Crystals of space group Pm and their calculated minimum optical phonon frequencies

For 9 crystals of space group Pm, the minimum optical phonon frequencies were computed at the PET-MAD-S 1.6 level with UPET. The results are collected in the table. The mean atomic mass is not a result of the calculations but follows directly from the formula.

\begin{tabular}{lrr}
\hline
crystal & min. optical phonon at Γ (cm⁻¹) & mean atomic mass (u) \\
\hline
Cu2Ag3AuSn2 & 26.25 & 110.64 \\
ZrHf3Si4 & 108.77 & 92.38 \\
Ga2Tl2SeS3 & 43.15 & 90.42 \\
AuB3Sb3 & -74.81 & 84.95 \\
Hf2TiCN2 & 105.80 & 74.15 \\
ZrNb3Si4 & 149.37 & 60.29 \\
Al2InBAs4 & 70.26 & 59.91 \\
Si5Ge4PbC2 & 31.52 & 55.18 \\
Sc3GaN4 & 95.62 & 32.58 \\
\hline
\end{tabular}

For these crystals, the mean atomic mass cannot be judged from the minimum optical phonon frequency, as no clear trend is seen. Among the crystals listed, ZrNb3Si4 has the highest minimum optical phonon frequency, at 149.37 cm⁻¹, and AuB3Sb3 the lowest, at −74.81 cm⁻¹. Where a phonon frequency is shown as negative, an imaginary frequency is meant. A structure with an imaginary frequency is not stable in the form in which it was calculated. Such calculations give no indication of whether every one of these crystals can be made, and some of them exist only on paper.